We calculate the shear modulus, mean nearest-neighbour distance and elastic constant C12 of 18 crystals that contain germanium with PBEsol, using VASP, and collect the results below.

```
crystal      structure  shear modulus (GPa)  mean nearest-neighbour distance (Å)  C12 (GPa)
Si3Ge3N8            R3               121.07                                 1.77        145
Ge2C          I4_1/amd                52.10                                 2.04        117
ZnCu2GeSe4       I-42m                28.46                                 2.39         57
Sc2GeTe4         I-4m2                31.00                                 2.88         12
Si9Ge              I-4                60.84                                 2.36         51
Ge3SeS2          P-3m1                51.95                                 2.70         29
LaAlGe          I4_1md                52.78                                 2.73         55
GeSnTeSe           R3m                29.77                                 2.85         22
Ti4PdPt3Ge4      P-43m                61.96                                 2.55        137
Ge2SnS3           P3m1                26.81                                 2.64         26
Ti2SiGe          P-6m2                44.85                                 2.57         92
Hf2SiGeO8        I-4m2               100.27                                 1.76         81
GeSb2Te2Se2       R-3m                33.16                                 2.87         22
TaWGe             P3m1                65.38                                 2.65        112
Cs2Ge2O3          R-3m                21.12                                 2.25         26
Sc2GeS            R-3m                42.17                                 2.64         67
CdGeP2           I-42d                36.96                                 2.39         56
ZnCdSiGeO6          R3                58.22                                 1.86        154
```

Crystals with a higher shear modulus mostly have a higher elastic constant C12 as well. Si9Ge and Ti2SiGe go the other way. Si9Ge has the higher shear modulus, 60.84 GPa against 44.85 GPa, and still its elastic constant C12 is lower, 51 GPa against 92 GPa. At 121.07 GPa, the shear modulus of Si3Ge3N8 is the highest in the set. Cs2Ge2O3 has the lowest, 21.12 GPa. With a shear modulus of 60.84 GPa for Si9Ge and 61.96 GPa for Ti4PdPt3Ge4, the two match closely, yet their elastic constants C12 differ clearly: 51 GPa against 137 GPa.